Crystals of three elements and their density, volume per atom and density of states near the Fermi level

We calculated the density, volume per atom and density of states near the Fermi level of 13 crystals of three elements with PBEsol. The runs were done in CP2K. The table shows the results.

```
crystal            density (g/cm³)  volume per atom (Å³)  DOS within 0.2 eV of the Fermi level (states/eV per atom)
TiAl2Pt (Heusler)             8.29                 14.87                                                       0.65
CoRe2B2 (P4/mbm)             15.37                  9.79                                                       0.63
ZrTiN2 (R-3m)                 6.55                 10.59                                                       0.38
Au2PdSn (P-6m2)              12.42                 20.69                                                       0.43
SiGe5Sn4 (R3m)                5.08                 28.29                                                       0.12
Sr2HgPt (R3m)                 6.70                 35.37                                                       0.58
TiTaGe2 (Pmmm)                9.62                 16.14                                                       0.72
WMo3N4 (P2/m)                11.13                  9.84                                                       0.44
TiV2N3 (I4/mmm)               6.05                  8.78                                                       0.70
Ti3NbSi4 (Pmmm)               4.96                 14.61                                                       0.58
IrWO5 (Amm2)                  8.43                 12.83                                                       0.23
Pt4SiGe (P-6m2)              16.20                 15.05                                                       0.48
CuAsTe2 (R-3m)                7.10                 23.02                                                       0.39
```

Knowing the density does not help to predict the density of states near the Fermi level in this set. The largest value of the density is 16.20 g/cm³, for Pt4SiGe. The smallest is 4.96 g/cm³, for Ti3NbSi4. TiAl2Pt and IrWO5 have nearly the same density, 8.29 g/cm³ and 8.43 g/cm³. Their density of states near the Fermi level differs clearly: 0.65 states/eV per atom against 0.23 states/eV per atom.